This table holds calculated density of states near the Fermi level and surface energy for 8 films with (010) faces, obtained with LDA in Quantum ESPRESSO 7.5.

| crystal | crystal structure | film | DOS within 0.2 eV of the Fermi level (states/eV per atom) | surface energy (J/m²) |
|---|---|---|---|---|
| NbMo5(010) | Cmmm | 13.3 Å | 0.71 | 3.266 |
| LiMg2Sn(010) | Cm | 4.9 Å | 0.47 | 0.694 |
| TiSi(010) | Pnma | 7.2 Å | 0.67 | 2.324 |
| IrWO4(010) | Cmmm | 9.9 Å | 0.43 | 1.332 |
| WMo4(010) | Fmmm | 8.8 Å | 0.91 | 3.286 |
| ZrTiSi4(010) | Pmmn | 5.4 Å | 0.50 | 1.976 |
| PtIrGe2(010) | Pmn2_1 | 11.0 Å | 0.50 | 2.330 |
| NbWB2(010) | Amm2 | 6.4 Å | 0.51 | 4.292 |

As a tendency, crystals with a higher surface energy also showed a higher density of states near the Fermi level. NbWB2(010) and NbMo5(010) went against this. NbWB2(010) had the higher surface energy, 4.292 J/m² against 3.266 J/m², but its density of states near the Fermi level, 0.51 states/eV per atom, was lower than the 0.71 states/eV per atom of NbMo5(010).